Here are band gap, volume per atom and density for 10 crystals that contain carbon. Every value was calculated with rVV10, using the unnamed plane-wave code.

| crystal | band gap (eV) | volume per atom (Å³) | density (g/cm³) |
|---|---|---|---|
| GeSn4C3 (P3m1) | 0.00 | 19.710 | 6.1 |
| H27SeC17 (P-1) | 2.41 | 8.165 | 1.4 |
| Zr3Si4Ge4C3 (R3m) | 0.00 | 17.689 | 4.8 |
| CO2 (Pbcn) | 6.25 | 14.245 | 1.7 |
| ZnCN2 (R-3m) | 1.94 | 11.014 | 4.0 |
| HfSiSnC (P3m1) | 0.00 | 18.355 | 7.6 |
| H4SeC7 (Pbca) | 2.39 | 11.275 | 2.1 |
| GePb6C5 (P3m1) | 0.00 | 21.822 | 8.7 |
| H12C11S (P-1) | 2.55 | 9.064 | 1.3 |
| Te3C4N5 (P-1) | 0.00 | 16.450 | 4.2 |

GePb6C5 has the highest density here (8.7 g/cm³), and H12C11S the lowest (1.3 g/cm³). Mostly, the crystals with a higher density also show a larger volume per atom.

Not every crystal follows the trend. For ZnCN2 the density is 4.0 g/cm³, higher than the 1.7 g/cm³ of CO2, and still its volume per atom (11.014 Å³) is smaller than that of CO2 (14.245 Å³). The relation used throughout is simple: divide the mean atomic mass (in u) by the volume per atom (in Å³) and multiply by 1.6605 to get the density in g/cm³.